Work function, surface energy and mean nearest-neighbour distance of films with (110) faces that contain silicon

Calculations with PBE in GPAW provide the work function, surface energy and mean nearest-neighbour distance of 10 films with (110) faces that contain silicon, which are given in the table below.

| crystal | crystal structure | film | work function (eV) | surface energy (J/m²) | mean nearest-neighbour distance (Å) |
|---|---|---|---|---|---|
| MoSi2(110) | I4/mmm | 9.1 Å | 4.192 | 2.137 | 2.5508 |
| W2Si3Ge(110) | P4mm | 4.6 Å | 4.609 | 2.001 | 2.5604 |
| VNiSi(110) | half-Heusler | 3.9 Å | 4.420 | 1.957 | 2.2754 |
| MoSiGe(110) | I4mm | 4.6 Å | 4.241 | 1.816 | 2.5321 |
| Ti2ZnSi(110) | Pmmm | 6.8 Å | 4.267 | 1.639 | 2.7007 |
| TiSiGe(110) | F222 | 6.4 Å | 4.588 | 1.521 | 2.4800 |
| NiPtSi(110) | half-Heusler | 5.9 Å | 4.851 | 1.402 | 2.3615 |
| TiMoSi2Ge2(110) | F222 | 4.2 Å | 4.609 | 1.181 | 2.5801 |
| PdSi(110) | P4/nmm | 9.6 Å | 4.811 | 0.703 | 2.4587 |
| NiPdSiGe(110) | Pmm2 | 7.1 Å | 4.707 | 0.689 | 2.3913 |

As the surface energy increases, the work function mostly decreases. W2Si3Ge(110) and Ti2ZnSi(110) form an exception: with surface energy values of 2.001 J/m² and 1.639 J/m², the work function of W2Si3Ge(110) (4.609 eV) is larger than that of Ti2ZnSi(110) (4.267 eV). Of the crystals listed, MoSi2(110) has the highest surface energy, 2.137 J/m², and NiPdSiGe(110) the lowest, 0.689 J/m².